## Calculated lattice parameter a and formation energy of crystals of space group F-43m that contain oxygen

Calculations with PBE in SIESTA 5.4.2 give the lattice parameter a and formation energy of the 10 crystals of space group F-43m that contain oxygen listed in the table below.

| crystal | a (Å) | formation energy (eV/atom) |
|---|---|---|
| TlO4F | 7.42 | 0.9678 |
| BaSrZrHfO6 | 8.38 | −3.4309 |
| NaIO4 | 8.26 | −0.1342 |
| SrZrHfPbO6 | 8.34 | −2.9855 |
| BaSrHfTiO6 | 8.17 | −3.3291 |
| Mg4HfSiO8 | 8.48 | −2.8665 |
| MgZnRh4O8 | 8.65 | −1.1349 |
| KIO4 | 8.37 | −0.3178 |
| RbIO4 | 8.48 | −0.3643 |
| BaZrSnPbO6 | 8.38 | −2.4564 |

In this set of crystals, knowing the lattice parameter a tells us little about the formation energy. The two show no clear connection. It is useful to split the table. The 4 crystals that contain hafnium average −3.1530 eV/atom in formation energy, while the others average −0.5733 eV/atom. Of all the crystals in the table, TlO4F has the highest formation energy, 0.9678 eV/atom, and BaSrZrHfO6 the lowest, −3.4309 eV/atom. SrZrHfPbO6 and KIO4 have nearly the same lattice parameter a, 8.34 Å and 8.37 Å, but clearly different formation energy: −2.9855 eV/atom for SrZrHfPbO6 and −0.3178 eV/atom for KIO4.